The volume per atom and density of 16 crystals of space group P-6m2 were calculated with VASP at the rVV10 level and are collected in the table. Unlike the other columns, the mean atomic mass comes straight from the formula rather than from the calculations.

```
crystal,volume per atom (Å³),density (g/cm³),mean atomic mass (u)
AlB2N3,10.853,2.31,15.1
Si2GeC,22.068,2.65,35.2
CrBN2,13.054,2.89,22.7
K2ZnCdAs2,29.168,3.85,67.6
CdZnS2,25.475,3.94,60.5
NbVMo2S8,18.736,4.37,49.4
InAgPCl,26.802,4.48,72.3
Ti4AlGeC2,13.899,4.71,39.4
K2ZnCdBi2,36.135,5.16,112.3
NbWMo2S8,18.899,5.31,60.4
PbBiAsI2,45.490,5.44,149.0
NbFeTe2Se2,24.032,6.47,93.6
W3MoS8,18.600,6.73,75.3
WSn3Te8,31.450,6.87,130.1
W3MoTe8,26.802,8.61,139.0
W2Te3Se,25.396,9.04,138.2
```

Of these crystals, W2Te3Se has the highest density, at 9.04 g/cm³, whilst AlB2N3 has the lowest density, at 2.31 g/cm³. In most cases a crystal with a higher mean atomic mass also has a higher density. The tendency does not hold for K2ZnCdAs2 against Ti4AlGeC2: the mean atomic mass is higher for K2ZnCdAs2 (67.6 u against 39.4 u), whereas its density is lower (3.85 g/cm³ against 4.71 g/cm³). The lower density of K2ZnCdAs2 comes from the room its atoms occupy, 29.168 Å³ per atom against 13.899 Å³ for Ti4AlGeC2, which outweighs their greater mass. Likewise, InAgPCl has a higher mean atomic mass than NbWMo2S8 (72.3 u and 60.4 u respectively), although the density of InAgPCl, 4.48 g/cm³, is lower than that of NbWMo2S8, 5.31 g/cm³. InAgPCl is less dense than NbWMo2S8 despite its heavier atoms, because they take up more room (26.802 Å³ per atom against 18.899 Å³).